Bulk modulus, volume per atom and elastic constant C11 of crystals that contain arsenic

For 11 crystals that contain arsenic, the bulk modulus, volume per atom and elastic constant C11 were calculated at the PET-OMat-S level using UPET. The results are collected in the following table.

| crystal | bulk modulus (GPa) | volume per atom (Å³) | C11 (GPa) |
|---|---|---|---|
| BaSrZnAs2 (P3m1) | 35.11 | 30.2 | 63.3 |
| La4TiAs4C (P-6m2) | 48.66 | 32.4 | 77.1 |
| Ga2In3As4P (R3m) | 52.14 | 26.7 | 94.2 |
| Mg4ZnCdAs4 (P-4m2) | 57.57 | 21.1 | 106.9 |
| ZnSiAs2 (I-42d) | 66.81 | 22.2 | 108.9 |
| Mg2ZnAs2 (P-4m2) | 60.81 | 20.1 | 122.5 |
| Al5Ga3B2As10 (R3m) | 70.47 | 21.7 | 127.7 |
| BeSiAs2 (I-42d) | 76.35 | 19.4 | 128.6 |
| Ga2AsP (P-4m2) | 65.53 | 22.3 | 129.5 |
| Ga5As2P3 (R3m) | 68.27 | 22.0 | 133.3 |
| B3AsPN (P3m1) | 165.21 | 10.6 | 256.0 |

The bulk modulus ranges from 35.11 GPa for BaSrZnAs2 to 165.21 GPa for B3AsPN. A higher elastic constant C11 mostly goes with a higher bulk modulus in this table. The trend does not hold for every pair. Ga2AsP has the higher elastic constant C11 (129.5 GPa against 127.7 GPa), yet its bulk modulus is lower than that of Al5Ga3B2As10 (65.53 GPa against 70.47 GPa). Another counterexample follows from the values for Ga5As2P3 and BeSiAs2. The elastic constant C11 is 133.3 GPa for Ga5As2P3 and 128.6 GPa for BeSiAs2, and the bulk modulus is 68.27 GPa for Ga5As2P3 and 76.35 GPa for BeSiAs2, so Ga5As2P3 has the higher elastic constant C11 but its bulk modulus is lower.